Calculated effective hole mass and band gap of crystals that contain scandium

The following table gathers 9 crystals that contain scandium, together with their effective hole mass and band gap as calculated at the TPSS level in VASP 6.6.1. All calculations start from structures that were relaxed with r2SCAN in a previous step. The mean atomic mass is included for comparison. It follows from the formula rather than from any calculation.

| crystal | mean atomic mass (u) | hole mass (mₑ) | band gap (eV) |
|---|---|---|---|
| Y2ScAl8InN12 (Cm) | 30.06 | 1.50 | 2.8 |
| Sc6AlInN8 (P2) | 32.72 | 0.45 | 0.8 |
| KScZr2O6 (Amm2) | 36.25 | 1.80 | 3.6 |
| Sc3Al3Ga2P8 (Cmm2) | 37.69 | 1.47 | 1.0 |
| ScGa5N6 (P3m1) | 39.80 | 0.53 | 2.0 |
| YSc4AlIn2N8 (C2/m) | 39.84 | 0.48 | 1.2 |
| KScSn2O6 (Amm2) | 41.75 | 1.55 | 1.5 |
| ScInN2 (P2/m) | 46.95 | 0.61 | 1.6 |
| KScHf2O6 (Amm2) | 53.70 | 1.75 | 3.6 |

The 3 crystals that contain potassium have a mean band gap of 2.9 eV, while the others average 1.6 eV. On the whole, the band gap rises along with the effective hole mass: where the effective hole mass is larger, the band gap is usually larger too. You can see an exception in Sc3Al3Ga2P8 and ScGa5N6: Sc3Al3Ga2P8 has the larger effective hole mass of the two, 1.47 mₑ compared with 0.53 mₑ, and still its band gap (1.0 eV) is smaller than that of ScGa5N6 (2.0 eV).